Using LAMMPS 22 Jul 2025 with EAM, we calculated the elastic constant C13, elastic constant C11 and elastic constant C12 for 18 crystals that contain tungsten. The table shows what came out.

```
crystal    structure  C13 (GPa)  C11 (GPa)  C12 (GPa)
W6Mo             R-3      199.8        508      200.2
TaW7           P-4m2      143.1        485      138.7
W2Mo5           R-3m      212.2        469      205.8
TaW6          I4/mmm      201.3        466      199.8
W5Mo3            R32      209.1        442      188.7
TaW2Mo        P4/mmm      188.3        434      177.7
TiTaW2Mo4     P4/mmm      185.2        402      172.1
Ta2W2Mo         I4mm      182.0        364      182.5
Ta4WMo5       P4/mmm      177.3        346      177.3
Co3AgW2         R-3m      161.4        342      168.1
Ta3W          P4/mmm      175.9        342      137.5
TiTaW2          P4mm      166.8        322      163.3
Ni8W          I4/mmm      181.9        320       82.4
Ti2TaW3         P3m1      107.6        319      123.5
TiCo4W         P-6m2      134.8        293      142.2
Ta2Co9W          R3m      139.0        285      225.7
TiCuW         P4/nmm      114.5        225      111.8
FeCo3Cu3W      P-4m2      129.0        137      188.2
```

The elastic constant C11 and the elastic constant C13 mostly rise together here. TaW7 and Ta2W2Mo go against this. Although TaW7 has the higher elastic constant C11 of the two, 485 GPa against 364 GPa, its elastic constant C13 is lower, 143.1 GPa against 182.0 GPa. A similar elastic constant C11 does not mean a similar elastic constant C13: Ni8W has 320 GPa and Ti2TaW3 has 319 GPa, but their elastic constants C13 are 181.9 GPa and 107.6 GPa.